Worked example: density and volume per atom of crystals of three elements

The density and volume per atom of 10 crystals of three elements appear in the table that follows. They come from calculations with r2SCAN, carried out in the unnamed plane-wave code. We should add that the mean atomic mass comes from the formula of each crystal rather than from the calculations.

| crystal | density (g/cm³) | volume per atom (Å³) | mean atomic mass (u) |
|---|---|---|---|
| ZnMoN2 (P3m1) | 7.82 | 10.1 | 47 |
| Al3InO6 (Cm) | 4.60 | 10.5 | 29 |
| Cd2Sb2O7 (C2/m) | 5.62 | 15.6 | 53 |
| CoPtSi (half-Heusler) | 11.48 | 13.6 | 94 |
| LaGa2Pd2 (I4/mmm) | 8.28 | 19.7 | 98 |
| AlCo2Ge2 (P-3m1) | 7.28 | 13.2 | 58 |
| MgNbMo2 (P2/m) | 7.65 | 16.8 | 77 |
| TaPbS2 (P6_3/mmc) | 8.55 | 22.0 | 113 |
| TlNi2S2 (I4/mmm) | 7.03 | 18.2 | 77 |
| ZrNiSn (half-Heusler) | 7.81 | 19.0 | 90 |

The largest volume per atom in the table belongs to TaPbS2, at 22.0 Å³, and the smallest to ZnMoN2, at 10.1 Å³. As a general tendency, where the mean atomic mass is higher, the volume per atom is larger too. Compare CoPtSi with TlNi2S2: CoPtSi has the higher mean atomic mass, 94 u as against 77 u, and yet its volume per atom (13.6 Å³) is smaller than that of TlNi2S2 (18.2 Å³).